Point defects in crystals that contain oxygen: distance to the site's neighbours and maximum atomic spin moment

Below are the distance to the site's neighbours and maximum atomic spin moment of 8 point defects in crystals that contain oxygen, each calculated with PBEsol using the unnamed code.

```
crystal   crystal structure                      defect  mean distance to neighbours (Å)  max. spin moment of an atom (μB)
LaN3O6                  R3m  Hf-doped, cell of 50 atoms                            2.287                             0.037
In2Ge2O7              Fd-3m   B-doped, cell of 44 atoms                            2.117                             0.274
Y2O3                  P-3m1                    11.1% As                            2.740                             0.358
Ba3V2O8                R-3m                     3.12% P                            2.212                             0.384
ZrHf3O8                Pmm2                     6.25% N                            2.079                             0.495
SnO2                 rutile                     12.5% P                            2.422                             0.515
SiO2               P4_12_12                     6.25% C                            1.812                             1.003
LaAlO3                 R-3c  Eu-doped, cell of 40 atoms                            2.658                             6.157
```

The largest maximum atomic spin moment in the table belongs to Eu-doped LaAlO3, at 6.157 μB, and the smallest to Hf-doped LaN3O6, at 0.037 μB. Sorting by maximum atomic spin moment does not bring the distance to the site's neighbours into any recognisable order.